**Surface energy and mean nearest-neighbour distance in films that contain oxygen from calculations**

Here, 21 films that contain oxygen are listed with their surface energy and mean nearest-neighbour distance. Each value was computed with SevenNet-l3i5 in SevenNet 0.13.0.

| crystal | crystal structure | film | surface energy (J/m²) | mean nearest-neighbour distance (Å) |
|---|---|---|---|---|
| GdNbO4(001) | I4_1/a | 11.0 Å | 0.7 | 1.96 |
| ScInO3(0001) | R-3 | 19.1 Å | 1.0 | 2.09 |
| LiNbO2(11-20) | P6_3/mmc | 7.2 Å | 1.9 | 2.04 |
| HfTiO4(001) | P-42_1m | 18.5 Å | 1.8 | 1.94 |
| ZnO(110) | rock salt | 10.7 Å | 1.4 | 2.09 |
| ZrTiO4(100) | Pmn2_1 | 3.9 Å | 0.4 | 1.85 |
| ZnCdO2(100) | Pmn2_1 | 10.2 Å | 0.7 | 2.01 |
| GaInO3(0001) | R-3 | 4.7 Å | 1.1 | 2.02 |
| TaVO5(010) | P2_1/m | 3.7 Å | 0.5 | 1.78 |
| NiO(001) | rock salt | 8.4 Å | 1.3 | 2.08 |
| Na3PN2O6(010) | Imm2 | 15.7 Å | 0.2 | 1.61 |
| GeO2(100) | rutile | 8.9 Å | 0.8 | 1.87 |
| TaNbO5(010) | P2_1/m | 9.6 Å | 0.7 | 1.89 |
| SiO2(0001) | P3_221 | 9.1 Å | 2.2 | 1.60 |
| MgZnO2(100) | Cmmm | 11.6 Å | 2.6 | 1.95 |
| CdO(001) | rock salt | 16.7 Å | 0.5 | 2.38 |
| MnZnTeO(11-20) | P3m1 | 7.8 Å | -0.1 | 2.13 |
| ZrSiO4(001) | I4_1/a | 5.3 Å | 0.9 | 1.74 |
| TiO2(010) | Pbca | 4.6 Å | 0.6 | 1.83 |
| In2O3(0001) | R-3c | 9.7 Å | 1.0 | 2.10 |
| Hf2N2O(001) | C2/c | 4.8 Å | 1.4 | 1.99 |

The highest surface energy in the table belongs to MgZnO2(100) (2.6 J/m²). The lowest surface energy belongs to MnZnTeO(11-20) (-0.1 J/m²). The mean nearest-neighbour distance does not show a clear connection to the surface energy here. GdNbO4(001) and MgZnO2(100) have nearly the same mean nearest-neighbour distance, 1.96 Å and 1.95 Å. Their surface energy, however, is clearly different: 0.7 J/m² against 2.6 J/m².